**Calculated density, formation energy and volume per atom for a set of crystals of space group P4/mcc**

Gathered in the table are 9 crystals of space group P4/mcc, together with their density, formation energy and volume per atom as calculated with MACE 0.3.16 using MACE-MPA-0.

| crystal | density (g/cm³) | formation energy (eV/atom) | volume per atom (Å³) |
|---|---|---|---|
| Sr2ZrSnO6 | 5.7 | −2.8834 | 14.070 |
| Sr2HfSnO6 | 6.8 | −2.9636 | 13.805 |
| TaCl4 | 3.8 | −1.3422 | 28.404 |
| Sr2HfTaO6 | 7.7 | −3.2673 | 13.657 |
| Nb4CoSi | 7.9 | −0.3783 | 16.155 |
| Sr2ZrHfO6 | 6.3 | −3.4715 | 14.183 |
| Sr2NbRuO6 | 5.9 | −2.4955 | 13.088 |
| Sr2GaSbO6 | 6.0 | −2.3480 | 12.764 |
| Sr2TiSnO6 | 5.6 | −2.8182 | 12.935 |

Within this table, the formation energy and the density show no clear relation to each other.